## Table of crystals of space group F-43m with their mean nearest-neighbour distance and density

Each row of the table belongs to one of 15 crystals of space group F-43m and shows its mean nearest-neighbour distance and density, as UPET 0.3.1 calculates them with PET-MAD-S 1.6.

| crystal | mean nearest-neighbour distance (Å) | density (g/cm³) |
|---|---|---|
| CsNaGeCl6 | 2.52 | 2.72 |
| KNaAlIn | 3.24 | 3.24 |
| HfSnO4 | 1.92 | 3.41 |
| NaIn5S8 | 2.55 | 4.31 |
| Sc2AlAg | 2.92 | 4.86 |
| LiTlGeF6 | 1.97 | 5.16 |
| Li2CuSb | 2.72 | 5.32 |
| KLaTiNbO6 | 2.14 | 5.53 |
| Li2AgSb | 2.86 | 5.59 |
| LiLaHfTiO6 | 2.12 | 6.22 |
| SiGe5N8 | 1.88 | 6.23 |
| Cu2Te | 2.61 | 7.74 |
| LiInIr4O8 | 2.07 | 10.09 |
| In2AuBi | 3.20 | 10.45 |
| LuAlNiRe | 2.73 | 11.85 |

Knowing the density of a crystal in this table tells us little about its mean nearest-neighbour distance. With 5.53 g/cm³ and 5.59 g/cm³, KLaTiNbO6 and Li2AgSb almost match in density, yet they reach a mean nearest-neighbour distance of 2.14 Å and 2.86 Å. The smallest mean nearest-neighbour distance belongs to SiGe5N8 (1.88 Å), the largest mean nearest-neighbour distance to KNaAlIn (3.24 Å).